The table below lists the formation energy, density of states near the Fermi level, Fermi velocity and mean nearest-neighbour distance of 7 crystals of two elements, all calculated with rev-vdW-DF2 in VASP.

| crystal | structure | formation energy (eV/atom) | DOS within 0.2 eV of the Fermi level (states/eV per atom) | mean Fermi velocity (×10⁵ m/s) | mean nearest-neighbour distance (Å) |
|---|---|---|---|---|---|
| BN | WC type | 1.1677 | 0.218 | 8.618 | 1.8118 |
| GeC | WC type | 1.5432 | 0.390 | 9.704 | 2.2481 |
| TiAl3 | I4/mmm | -0.4085 | 0.447 | 4.523 | 2.7096 |
| NiHg2 | P4/mmm | 0.0751 | 0.560 | 5.573 | 2.6810 |
| NiTe | R-3m | -0.1550 | 0.577 | 5.932 | 2.4775 |
| FeNi | WC type | 0.0157 | 0.962 | 3.105 | 2.4887 |
| NiSe | wurtzite | -0.1652 | 1.101 | 3.725 | 2.3008 |

For the density of states near the Fermi level, the extremes are NiSe (1.101 states/eV per atom) and BN (0.218 states/eV per atom), the former being the highest and the latter the lowest. There is a tendency, rather than a strict rule, for a higher Fermi velocity to accompany a lower density of states near the Fermi level.

Compare NiTe with TiAl3. The Fermi velocity is 5.932 ×10⁵ m/s for NiTe and 4.523 ×10⁵ m/s for TiAl3, so NiTe has the higher Fermi velocity, but its density of states near the Fermi level is higher: 0.577 states/eV per atom against 0.447 states/eV per atom. Of the crystals in the table, 4 contain nickel. Their density of states near the Fermi level averages 0.800 states/eV per atom, against 0.352 states/eV per atom for the others.